This table collects calculated distance to the site's neighbours, gap between filled and empty levels and maximum atomic spin moment for 10 gallium-doped crystals, obtained with PBE in the unnamed code.

```
crystal      crystal structure                                                              defect  mean distance to neighbours (Å)  gap between filled and empty levels (eV)  max. spin moment of an atom (μB)
SiO2                        C2                                          Ga-doped, cell of 24 atoms                           1.8433                                      0.00                              0.16
CdSnF6                     R-3  Ga-doped, +3% biaxial strain in the (0001) plane, cell of 32 atoms                           1.9205                                      0.00                              0.14
In4SiGe3O14               R-3m                                          Ga-doped, cell of 44 atoms                           2.0020                                      0.00                              0.07
Mg2SnO4                   Imma                                          Ga-doped, cell of 28 atoms                           2.0464                                      0.00                              0.16
Si2GeO6                     C2                                          Ga-doped, cell of 36 atoms                           1.8358                                      0.04                              0.15
MnSe                 rock salt                                          Ga-doped, cell of 28 atoms                           2.7569                                      0.14                              4.17
VCr2AlO6                    R3                                          Ga-doped, cell of 40 atoms                           2.0164                                      0.17                              2.44
CdBr2                        –                                   Ga-doped, sheet, cell of 36 atoms                           2.8090                                      0.27                              0.32
BeF2                    P3_121                                          Ga-doped, cell of 27 atoms                           1.9792                                      0.91                              0.16
MnAl2O4                 spinel                                          Ga-doped, cell of 28 atoms                           2.0179                                      1.98                              3.87
```

A larger maximum atomic spin moment mostly goes with a larger gap between filled and empty levels in this table. An exception appears when Ga-doped MnSe is compared with Ga-doped BeF2. With a maximum atomic spin moment of 4.17 μB against 0.16 μB, Ga-doped MnSe has the larger maximum atomic spin moment, while its gap between filled and empty levels (0.14 eV) is smaller than that of Ga-doped BeF2 (0.91 eV).